### Computed mean nearest-neighbour distance and Fermi velocity of crystals that contain thorium

For 12 crystals that contain thorium, the mean nearest-neighbour distance and Fermi velocity were calculated with PBEsol, using the unnamed plane-wave code, and are given in the following table.

| crystal | mean nearest-neighbour distance (Å) | mean Fermi velocity (×10⁵ m/s) |
|---|---|---|
| ThDy (CsCl type) | 3.38 | 1.49 |
| ThCo2 (I4/mmm) | 2.58 | 3.30 |
| ThAl (Cmcm) | 2.88 | 3.50 |
| ThGa (Cmcm) | 2.84 | 3.83 |
| ThPb (I4_1/amd) | 3.29 | 3.87 |
| ThGa (CsCl type) | 3.16 | 4.44 |
| ThPb (R-3m) | 3.42 | 4.82 |
| ThGa (R-3m) | 3.07 | 5.18 |
| ThSi2 (P6/mmm) | 2.62 | 5.96 |
| ThSb (rock salt) | 3.15 | 6.03 |
| ThIr (Cmcm) | 2.89 | 6.11 |
| ThN (rock salt) | 2.56 | 7.29 |

The mean nearest-neighbour distance ranges from 2.56 Å for ThN to 3.42 Å for ThPb (R-3m). For the crystals in the table, the mean nearest-neighbour distance does not follow the Fermi velocity in any evident way. For ThSi2 and ThSb, nearly equal values of Fermi velocity (5.96 ×10⁵ m/s, 6.03 ×10⁵ m/s) are accompanied by clearly different values of mean nearest-neighbour distance (2.62 Å, 3.15 Å).